For 10 crystals of two elements, the density of states near the Fermi level and Fermi velocity were calculated with LDA, using Elk. The results are collected in the table that follows. Relaxation of the crystal structures preceded these calculations and was carried out with PBE. Mean atomic masses follow from the chemical formulas and are therefore not computed quantities.

| crystal | mean atomic mass (u) | DOS within 0.2 eV of the Fermi level (states/eV per atom) | mean Fermi velocity (×10⁵ m/s) |
|---|---|---|---|
| MgZn (R-3m) | 44.84 | 0.4 | 11.38 |
| Al2Cu (Immm) | 39.17 | 0.3 | 10.89 |
| AlAs (rock salt) | 50.95 | 0.4 | 7.39 |
| WMo (Imma) | 139.90 | 0.5 | 7.31 |
| ScSb (rock salt) | 83.36 | 0.2 | 6.40 |
| ZrAl2 (P6/mmm) | 48.40 | 0.4 | 6.12 |
| NbIr (P4/mmm) | 142.56 | 0.8 | 6.12 |
| NbRu (P4/mmm) | 96.99 | 1.2 | 4.55 |
| RhW (CsCl type) | 143.38 | 1.7 | 3.94 |
| WAs (wurtzite) | 129.38 | 1.0 | 3.46 |

The spread in Fermi velocity is bounded by WAs, at 3.46 ×10⁵ m/s, and MgZn, at 11.38 ×10⁵ m/s. As a rule, though not without exceptions, the density of states near the Fermi level falls as the Fermi velocity rises. The tendency does not hold everywhere. For MgZn, the Fermi velocity is 11.38 ×10⁵ m/s, above the 6.40 ×10⁵ m/s of ScSb, but the density of states near the Fermi level of MgZn, 0.4 states/eV per atom, is higher than that of ScSb, 0.2 states/eV per atom. The comparison of WMo with ZrAl2 yields a further exception. Here WMo shows the higher Fermi velocity, 7.31 ×10⁵ m/s against 6.12 ×10⁵ m/s for ZrAl2, and still its density of states near the Fermi level is higher, namely 0.5 states/eV per atom rather than 0.4 states/eV per atom. The 3 crystals that contain tungsten have a mean Fermi velocity of 4.90 ×10⁵ m/s, the others one of 7.55 ×10⁵ m/s.